Minimum direct gaps of crystals that contain indium

Listed below are 8 crystals that contain indium together with their minimum direct gaps. These values were obtained from calculations with MS2 performed in GPAW. Structural relaxation had been carried out separately, with PBEsol, prior to these calculations. The mean atomic mass given in the table was not a result of the calculations but followed directly from the chemical formula.

```
crystal	structure	minimum direct gap (eV)	mean atomic mass (u)
In2O3	R-3c	1.4	55.53
In3As2P	P3m1	0.3	87.55
CuInS2	P6_3/mmc	1.3	60.62
ScInSiGeO7	P1	3.7	33.86
In2CdO4	Imma	0.3	58.01
ScInSiSnO7	P1	3.3	38.05
NaInCl4	R-3m	2.9	46.60
ScInN2	P3m1	1.5	46.95
```

For the rest of the table the mean minimum direct gap was 1.2 eV, whereas for the 3 crystals that contain scandium it was 2.8 eV. Crystals with a larger minimum direct gap generally had a lower mean atomic mass. This did not hold for CuInS2 and In2CdO4. The minimum direct gap of CuInS2, 1.3 eV, exceeded that of In2CdO4, 0.3 eV, but the mean atomic mass of CuInS2 was higher, at 60.62 u against 58.01 u.